## The formation energy and volume per atom of crystals of space group Cm that contain oxygen

For 13 crystals of space group Cm that contain oxygen, the formation energy and volume per atom were calculated with MACE-MPA-0, using MACE 0.3.16. The table collects the results. Mean atomic masses are given by the formula of each crystal and are not results of the calculations.

\begin{tabular}{lrrr}
\hline
crystal & mean atomic mass (u) & formation energy (eV/atom) & volume per atom (Å³) \\
\hline
ZnCd5O6 & 60.3 & -1.18 & 15.33 \\
AlGaIn2S5O & 50.3 & -0.83 & 19.63 \\
Zn3Cd2O5 & 50.1 & -1.38 & 14.03 \\
BaSr3Cu4O8 & 48.9 & -1.82 & 15.38 \\
ZrHfNb2O8 & 48.6 & -3.06 & 13.89 \\
HfSiGeSnO8 & 43.8 & -2.42 & 11.95 \\
Na5In3O4 & 43.6 & -1.03 & 21.89 \\
GdAlGa2O6 & 42.0 & -2.60 & 12.05 \\
ZnGeO3 & 37.2 & -1.58 & 11.42 \\
Sc3InO6 & 34.6 & -3.14 & 12.69 \\
BeCu3O4 & 33.0 & -1.07 & 10.18 \\
SiGeN2O & 28.9 & -1.18 & 13.13 \\
Li4SiGeO6 & 18.7 & -2.39 & 10.69 \\
\hline
\end{tabular}

The volume per atom ranges from 10.18 Å³ for BeCu3O4 to 21.89 Å³ for Na5In3O4. There is a tendency for the volume per atom to be larger in crystals whose mean atomic mass is higher.

Compare Zn3Cd2O5 with Na5In3O4: a higher mean atomic mass for Zn3Cd2O5 (50.1 u against 43.6 u) comes with a smaller volume per atom (14.03 Å³ against 21.89 Å³). HfSiGeSnO8 and SiGeN2O also break the trend. The mean atomic mass of HfSiGeSnO8 is higher (43.8 u vs. 28.9 u), but its volume per atom is smaller (11.95 Å³ vs. 13.13 Å³).